## Computed maximum atomic spin moment and maximum gap near the Fermi level of point defects in crystals that contain lanthanum

RPBE calculations in SIESTA gave the maximum atomic spin moment and maximum gap near the Fermi level listed here for 6 point defects in crystals that contain lanthanum. The crystal structures had been relaxed with PBEsol beforehand.

```
crystal    crystal structure                             defect  max. spin moment of an atom (μB)  max. gap near the Fermi level (eV)
LaYNb2O8                  C2  Li interstitial, cell of 25 atoms                              0.29                                3.28
La2SiO5               P2_1/c         In-doped, cell of 32 atoms                              0.34                                3.88
LaH2F                 P6/mmm        F vacancy, cell of 31 atoms                              0.36                                1.62
La2TiBiO6                 R3         Zr-doped, cell of 40 atoms                              0.52                                1.50
LaCuSeO               P4/nmm         Ti-doped, cell of 32 atoms                              0.84                                0.81
La3FeO6                   R3                            16.7% N                              3.12                                0.85
```

Where the maximum gap near the Fermi level was larger, the maximum atomic spin moment was mostly smaller. Against this tendency, In-doped La2SiO5 had a larger maximum gap near the Fermi level than the Li interstitial in LaYNb2O8 (3.88 eV and 3.28 eV) but a larger maximum atomic spin moment (0.34 μB and 0.29 μB). In maximum gap near the Fermi level, the table spanned 0.81 eV (Ti-doped LaCuSeO) to 3.88 eV (In-doped La2SiO5).